# Maximum zone-centre phonon frequency without LO shift, formation energy, Young's modulus and volume per atom of crystals that contain nickel

Here is a table of 20 crystals that contain nickel with their maximum zone-centre phonon frequency without LO shift, formation energy, Young's modulus and volume per atom, all calculated with PET-OMat-S in UPET 0.3.1. Some of these crystals exist only on paper, and calculations like these do not show whether all of them can be made.

```
crystal      structure  max. phonon at Γ, no LO shift (cm⁻¹)  formation energy (eV/atom)  Young's modulus (GPa)  volume per atom (Å³)
Co2NiAg           P4mm                                 250.6                        0.19                    156                12.568
Ni2CuIr3          P3m1                                 264.5                        0.10                    269                13.164
Co2NiCu          P-6m2                                 279.1                        0.08                    199                11.080
Mn3Fe2Ni3         Pmmm                                 268.3                       -0.01                    197                11.277
Mn3Fe3Ni4       P4/mmm                                 273.7                       -0.02                    200                11.151
MnFe7CoNi5        P4mm                                 282.6                       -0.03                    204                11.148
Ni2PdPt         I4/mmm                                 238.4                       -0.04                    202                13.236
InNi3           I4/mmm                                 251.2                       -0.05                    142                12.979
Mn2Co2Ni3Pd       Pmm2                                 273.0                       -0.05                    187                11.908
NiCu2Sn           Amm2                                 230.0                       -0.06                    127                13.844
MnFe2Ni5Pd4       Pmmm                                 251.3                       -0.10                    194                12.833
NiCu3Se2S2        Cmm2                                 303.8                       -0.15                     38                19.738
Co5Ni2SiGe3      P-6m2                                 382.6                       -0.20                    155                12.070
CrNiAs2          P-3m1                                 270.1                       -0.21                    129                15.045
Ni3PdSi8          Cmmm                                 360.9                       -0.30                     65                14.059
Ni2PtSi2Ge        Pmm2                                 414.7                       -0.35                    129                13.350
Co2Ni2SiGe          Pm                                 386.9                       -0.36                    196                11.253
NbCo4Ni3Si4         Pm                                 446.3                       -0.42                    162                11.650
Al4NiPd         P4/mmm                                 350.9                       -0.45                    139                16.345
Li2Al4NiPt        R-3m                                 448.5                       -0.65                    159                13.422
```

Looking at the Young's modulus, the range runs from 38 GPa for NiCu3Se2S2 up to 269 GPa for Ni2CuIr3. If you compare volumes per atom and Young's moduli, the crystals with the larger volumes per atom mostly have the lower Young's moduli. Ni2PdPt goes against this. Its volume per atom is larger than that of NbCo4Ni3Si4 (13.236 Å³ against 11.650 Å³), yet its Young's modulus is higher (202 GPa against 162 GPa). Ni2CuIr3 and Co2Ni2SiGe are another exception: Ni2CuIr3 has the larger volume per atom of the two (13.164 Å³ against 11.253 Å³), yet its Young's modulus is higher, at 269 GPa compared with 196 GPa for Co2Ni2SiGe. A similar volume per atom does not mean a similar Young's modulus. Ni2CuIr3 has 13.164 Å³ and Li2Al4NiPt has 13.422 Å³, yet the Young's moduli are 269 GPa and 159 GPa.